### The maximum atomic spin moments of crystals that contain oxygen

Below are calculated values for 10 crystals that contain oxygen. The table gives the maximum atomic spin moments, computed with r2SCAN in VASP. These calculations start from structures relaxed with a different method, PBE+U. The mean atomic mass is not a result of the calculations. It follows from the formula.

| crystal | structure | mean atomic mass (u) | max. spin moment of an atom (μB) |
|---|---|---|---|
| MnCrNiO4 | Cmcm | 33 | 4.5 |
| Na4Mn3Cr3O12 | F222 | 27 | 3.5 |
| CrAl2CoO6 | R3 | 26 | 2.9 |
| Li4Cr3Ni3O12 | F222 | 25 | 2.6 |
| K8CrO6 | P6_3cm | 31 | 1.9 |
| ZnNi5O8 | F-43m | 35 | 1.8 |
| VPd2O4 | P4_2/mbc | 47 | 1.4 |
| Cs2VGe3O9 | P6_3/m | 45 | 1.0 |
| Sr4V2O9 | P6_3/m | 40 | 0.0 |
| BaSr3V2O9 | P6_3/mmc | 43 | 0.0 |

Of the crystals in the table, 4 contain vanadium. They average 0.6 μB in maximum atomic spin moment. The remaining crystals average 2.9 μB. Crystals with a larger maximum atomic spin moment mostly have a lower mean atomic mass. MnCrNiO4 and Li4Cr3Ni3O12 break the tendency. With 4.5 μB, MnCrNiO4 has a larger maximum atomic spin moment than Li4Cr3Ni3O12, which has 2.6 μB. Yet the mean atomic mass of MnCrNiO4, 33 u, is higher than that of Li4Cr3Ni3O12, 25 u.